Elastic constant C12, volume per atom, shear modulus and Fermi velocity of crystals of the Cu3Au type

This entry collects elastic constant C12, volume per atom, shear modulus and Fermi velocity for 7 crystals of the Cu3Au type. None of the values is measured: I calculated all of them in CP2K with rev-vdW-DF2.

| crystal | C12 (GPa) | volume per atom (Å³) | shear modulus (GPa) | mean Fermi velocity (×10⁵ m/s) |
|---|---|---|---|---|
| Ag3Pt | 117.0 | 16.966 | 38 | 8.9 |
| LuGa3 | 44.6 | 18.339 | 38 | 8.1 |
| LaPd3 | 88.9 | 18.855 | 49 | 7.4 |
| Cu3Pt | 151.5 | 12.942 | 56 | 6.0 |
| LuMg3 | 39.1 | 24.353 | 14 | 5.2 |
| GaIr3 | 253.5 | 14.428 | 87 | 2.9 |
| Pd3Pb | 108.3 | 17.405 | 46 | 2.3 |

The highest shear modulus in the table belongs to GaIr3 (87 GPa), the lowest to LuMg3 (14 GPa). I see a general tendency for the shear modulus to be higher in crystals whose elastic constant C12 is higher. Compare Ag3Pt and LaPd3. Although the elastic constant C12 of Ag3Pt (117.0 GPa) is higher than that of LaPd3 (88.9 GPa), the shear modulus of Ag3Pt (38 GPa) is lower than that of LaPd3 (49 GPa).